Calculated band gap and ionisation energy for films with (10-11) faces

This table covers 7 films with (10-11) faces. Its columns give the band gap and ionisation energy. The numbers come from PBEsol calculations run in GPAW 26.7.0.

```
crystal          crystal structure    film  band gap (eV)  ionisation energy (eV)
Na3Sb(10-11)              P6_3/mmc   8.3 Å          0.334                     2.8
Al2O3(10-11)                  R-3c   3.9 Å          3.422                     7.0
CaCd2Sb2(10-11)              P-3m1  14.2 Å          0.430                     4.4
Ti2O3(10-11)                  R-3c   4.2 Å          0.280                     3.7
Sc2O3(10-11)                  R-3c   4.4 Å          3.022                     5.0
BaCd2Sb2(10-11)              P-3m1  11.0 Å          0.478                     3.8
TiO2(10-11)                 P6_222   7.8 Å          3.435                     7.9
```

The band gap and the ionisation energy tend to move together. Where the band gap is larger, the ionisation energy is usually higher too. A few crystals may not follow this. Be careful with this trend. For Na3Sb(10-11), the band gap is 0.334 eV and the ionisation energy is 2.8 eV. For Ti2O3(10-11), the band gap is 0.280 eV and the ionisation energy is 3.7 eV. Here the larger band gap comes with an ionisation energy that is lower.